# Calculated band gaps for crystals of space group Pmmm

The table lists the band gaps of 14 crystals of space group Pmmm, calculated with HSE06@PBE in GPAW 26.7.0. All structures had been relaxed beforehand with r2SCAN. No calculation is needed for the mean atomic mass, since the formula determines it.

| crystal | mean atomic mass (u) | band gap (eV) |
|---|---|---|
| TlPbI2Br | 149.1 | 1.520 |
| Pb8Se5S3 | 134.3 | 0.648 |
| Cs2CdPbBr5Cl | 102.0 | 1.384 |
| Cs2CdPbBr3Cl3 | 93.1 | 1.792 |
| Cs2CdPbBrCl5 | 84.3 | 1.986 |
| TaBi2SbO8 | 70.7 | 1.988 |
| Ca3SnSe4 | 69.4 | 1.553 |
| Hf3GeO8 | 61.3 | 3.370 |
| Cs3NaH4 | 53.2 | 2.555 |
| HfGeSn2O8 | 51.4 | 3.111 |
| HfSiSn2O8 | 47.7 | 3.548 |
| Rb3NaH4 | 35.4 | 3.315 |
| Zr2SiGeO8 | 34.3 | 3.253 |
| Si3GeO8 | 23.7 | 6.119 |

Crystals with a larger band gap mostly have a lower mean atomic mass. The tendency does not hold for Cs2CdPbBrCl5 and Ca3SnSe4. Although Cs2CdPbBrCl5 has a larger band gap (1.986 eV against 1.553 eV), its mean atomic mass of 84.3 u is higher than the 69.4 u of Ca3SnSe4. Of all entries, Si3GeO8 has the largest band gap (6.119 eV) and Pb8Se5S3 the smallest band gap (0.648 eV). For the 3 entries that contain silicon, the mean band gap comes to 4.307 eV. The other entries average 2.111 eV.